# Crystals of space group P-6 that contain nitrogen: volume per atom, minimum optical phonon frequency, maximum zone-centre phonon frequency without LO shift and density

We ran PET-OMat-S calculations in UPET for 9 crystals of space group P-6 that contain nitrogen and report their volume per atom, minimum optical phonon frequency, maximum zone-centre phonon frequency without LO shift and density in the following table.

| crystal | volume per atom (Å³) | min. optical phonon at Γ (cm⁻¹) | max. phonon at Γ, no LO shift (cm⁻¹) | density (g/cm³) |
|---|---|---|---|---|
| ZrRuWN3 | 11.570 | -156 | 653.9 | 10.002 |
| V3In3N8 | 15.168 | -152 | 879.3 | 4.765 |
| VRu2N3 | 10.274 | -136 | 622.5 | 7.949 |
| TaRuN2 | 11.281 | -130 | 711.0 | 11.409 |
| HfCrN2 | 10.703 | 122 | 695.8 | 10.026 |
| TaWCN | 11.467 | 123 | 796.6 | 14.148 |
| HfMoN2 | 11.627 | 132 | 674.2 | 10.799 |
| HfWN2 | 11.754 | 137 | 677.5 | 13.786 |
| Ta2NbN3 | 11.643 | 155 | 652.5 | 11.809 |

The minimum optical phonon frequency ranges from -156 cm⁻¹ for ZrRuWN3 to 155 cm⁻¹ for Ta2NbN3. The minimum optical phonon frequency and the density broadly follow each other in this table: where one is higher, the other is mostly higher.

Against the tendency, the density of Ta2NbN3 is lower than that of TaWCN (11.809 g/cm³ against 14.148 g/cm³), even though Ta2NbN3 has the higher minimum optical phonon frequency (155 cm⁻¹ against 123 cm⁻¹). With 122 cm⁻¹ and 123 cm⁻¹, HfCrN2 and TaWCN are nearly equal in minimum optical phonon frequency, yet the density is 10.026 g/cm³ for HfCrN2 and 14.148 g/cm³ for TaWCN. The 3 crystals that contain ruthenium have a mean minimum optical phonon frequency of -141 cm⁻¹, the others one of 86 cm⁻¹. For HfCrN2 122 cm⁻¹, HfMoN2 132 cm⁻¹, HfWN2 137 cm⁻¹, where one element moves down a group, the minimum optical phonon frequency rises at every step. In the phonon table, negative frequencies are how the code reports imaginary frequencies. An imaginary frequency means the structure is not stable in this form.